### A survey of minimum direct gap and ionisation energy in films with (100) faces

What follows is a table of 12 films with (100) faces, each given with its minimum direct gap and ionisation energy. None of these figures was measured: they come from calculations with rev-vdW-DF2, carried out in CP2K. The atomic positions and cell shapes come from a prior relaxation at the PBEsol level.

| crystal | crystal structure | film | minimum direct gap (eV) | ionisation energy (eV) |
|---|---|---|---|---|
| PbBrF(100) | P4/nmm | 4.1 Å | 3.53 | 7.026 |
| HfO2(100) | P4_2/nmc | 7.1 Å | 3.83 | 6.119 |
| SrTiO3(100) | I4/mcm | 5.5 Å | 3.14 | 5.770 |
| Cd5TeSe2S2(100) | Imm2 | 6.4 Å | 1.58 | 5.739 |
| GaInS2(100) | Pmn2_1 | 5.7 Å | 0.83 | 5.557 |
| BaAl2Te4(100) | I422 | 4.2 Å | 2.06 | 5.263 |
| LiBiTeSe(100) | Pmn2_1 | 6.7 Å | 0.76 | 5.061 |
| Cu2GeTe3(100) | Imm2 | 4.3 Å | 0.48 | 4.559 |
| In5As4P(100) | I-4 | 19.1 Å | 0.55 | 4.522 |
| Sc3In2N5(100) | C2/m | 14.0 Å | 0.17 | 4.086 |
| BaCu2S2(100) | I4/mmm | 7.7 Å | 0.43 | 3.921 |
| Ba2Cu2O3(100) | – | 13 Å, Ba at the surface | 2.02 | 3.730 |

The largest minimum direct gap in the table belongs to HfO2(100) (3.83 eV), the smallest to Sc3In2N5(100) (0.17 eV). As a rule, though not without exceptions, the ionisation energy rises with the minimum direct gap. The trend fails for Ba2Cu2O3(100) against Cu2GeTe3(100): Ba2Cu2O3(100) leads in minimum direct gap (2.02 eV against 0.48 eV), but its ionisation energy is lower (3.730 eV against 4.559 eV).